Listed are 10 crystals of space group P-6m2 that contain sulfur with their mean nearest-neighbour distance and band gap, all calculated with LDA as implemented in Quantum ESPRESSO. Band gaps calculated with LDA are usually smaller than measured ones.

| crystal | mean nearest-neighbour distance (Å) | band gap (eV) |
|---|---|---|
| Ca2TeS | 2.90 | 1.98 |
| Na2Hg2CS | 2.57 | 0.00 |
| In2SeS | 2.56 | 0.42 |
| WTeS | 2.56 | 0.00 |
| WMoTe2S2 | 2.56 | 0.00 |
| ZrMoS4 | 2.46 | 0.00 |
| WSeS | 2.45 | 0.84 |
| ReSeS | 2.45 | 0.00 |
| MoSeS | 2.44 | 0.69 |
| WMoS4 | 2.38 | 0.74 |

The band gap and the mean nearest-neighbour distance show no clear relation in this table. Among these crystals, the largest mean nearest-neighbour distance belongs to Ca2TeS and the smallest mean nearest-neighbour distance to WMoS4.